Here you will find 7 crystals of space group P3m1 that contain carbon, each with its degree of spin polarisation near the Fermi level and mean nearest-neighbour distance. None of these values are measured. They come from PBEsol calculations run in GPAW 26.7.0.

```
crystal    degree of spin polarisation (%)  mean nearest-neighbour distance (Å)
Ti4MoAs4C                              3.0                                 2.47
VSi3C4                                24.8                                 1.89
VMnCS                                 17.8                                 2.14
Ti3Ta3C4                               3.5                                 2.12
Ti4WCN4                               20.0                                 2.12
VGaGeC                                17.0                                 2.11
VSiSnC                                35.5                                 2.07
```

The highest degree of spin polarisation near the Fermi level here is that of VSiSnC, 35.5 %, and the lowest is that of Ti4MoAs4C, 3.0 %. The degree of spin polarisation near the Fermi level and the mean nearest-neighbour distance mostly move in opposite directions: a higher degree of spin polarisation near the Fermi level usually comes with a smaller mean nearest-neighbour distance.

VMnCS and Ti3Ta3C4 are an example where the tendency fails: the degree of spin polarisation near the Fermi level of VMnCS is higher (17.8 % against 3.5 %), and still its mean nearest-neighbour distance, 2.14 Å, is larger than the 2.12 Å found for Ti3Ta3C4. Of the crystals in the table, 4 contain vanadium. Their degree of spin polarisation near the Fermi level averages 23.8 %, while the other crystals average 8.8 %.